**Point defects in crystals that contain chromium and their calculated outward shift of the neighbours and defect formation energy**

Calculations with PBE in VASP yielded the outward shift of the neighbours and defect formation energy of 13 point defects in crystals that contain chromium, which are listed below.

| crystal | crystal structure | defect | mean outward shift of neighbours (Å) | defect formation energy (eV) |
|---|---|---|---|---|
| CrAuO2 | R-3m | Cr-on-Au antisite, cell of 28 atoms | -0.07 | -0.717 |
| Cr2W2CN | P4mm | C-on-N antisite, cell of 24 atoms | -0.03 | 0.357 |
| CrWMo2N4 | P-3m1 | Mo-on-Cr antisite, cell of 32 atoms | 0.05 | 0.466 |
| MnCrO4 | Cmmm | Mn-on-Cr antisite, cell of 24 atoms | 0.00 | 0.542 |
| CrPdO2 | R-3m | Pd vacancy, cell of 27 atoms | 0.09 | 0.831 |
| CrSiTe3 | – | Cr-on-Si antisite, sheet, cell of 30 atoms | -0.07 | 1.170 |
| Cr2MoSi6 | C222 | Si vacancy (next to 2 Cr, 3 Mo and 5 Si), cell of 35 atoms | -0.05 | 1.544 |
| CrSi2 | P6_222 | Si vacancy, cell of 26 atoms | -0.05 | 1.652 |
| NbCr2 | cubic Laves | Cr vacancy, cell of 23 atoms | -0.07 | 2.627 |
| CrWB8 | C2/m | B vacancy (site 3 of 4), cell of 29 atoms | -0.01 | 2.797 |
| ZnCr2Se4 | spinel | Se vacancy, cell of 27 atoms | 0.26 | 2.825 |
| LaCrO3 | R-3c | Cr vacancy, cell of 29 atoms | 0.15 | 3.920 |
| ZnCr2O4 | I4_1/amd | O vacancy, cell of 27 atoms | -0.12 | 4.530 |

No clear relation between the outward shift of the neighbours and the defect formation energy is apparent in these data. Among the crystals considered, the O vacancy in ZnCr2O4 has the highest defect formation energy (4.530 eV) and the Cr-on-Au antisite in CrAuO2 the lowest (-0.717 eV).